# Table of effective electron mass and effective hole mass: crystals that contain zinc

Calculated values of effective electron mass and effective hole mass follow for 17 crystals that contain zinc. Method: GLLB-SC. Program: GPAW. Relaxation of the structures was done first, with PBEsol. The mean atomic mass comes from the formula, not from the calculations.

```
crystal        structure  electron mass (mₑ)  hole mass (mₑ)  mean atomic mass (u)
ZnCd2HgTe4         P-4m2                0.06            0.14                125.15
ZnTe              P6_3mc                0.11            0.24                 96.49
ZnSe         zinc blende                0.12            0.27                 72.18
Zn3Te2Se            P3m1                0.12            0.23                 88.39
Mg3Zn2CdTe6           Cm                0.14            0.31                 90.14
Mg3ZnCd2Te6           Cm                0.14            0.31                 94.06
Zn3CdSeS3           P3m1                0.17            0.42                 60.46
CdZnS2            P6_3mc                0.18            0.49                 60.48
MgZnSe2               Cm                0.19            0.47                 61.91
ZnS             wurtzite                0.21            0.46                 48.72
Zn2BeSeS2           Imm2                0.23            0.44                 47.14
Zn3BeS4             P3m1                0.24            0.54                 41.67
MgZn2O3             P3m1                0.34            1.10                 33.84
ZnPbS2             P-4m2                0.37            0.64                 84.17
Mg5ZnO6             C2/m                0.41            1.78                 23.57
ZnCdC2O6             R-3                0.67            2.01                 29.78
Zn3WN4            Pmc2_1                0.94            1.69                 54.50
```

The effective electron mass and the effective hole mass broadly rise together in this table. Zn2BeSeS2 goes against this. Its effective electron mass is larger than that of CdZnS2 (0.23 mₑ against 0.18 mₑ), yet its effective hole mass is smaller (0.44 mₑ against 0.49 mₑ).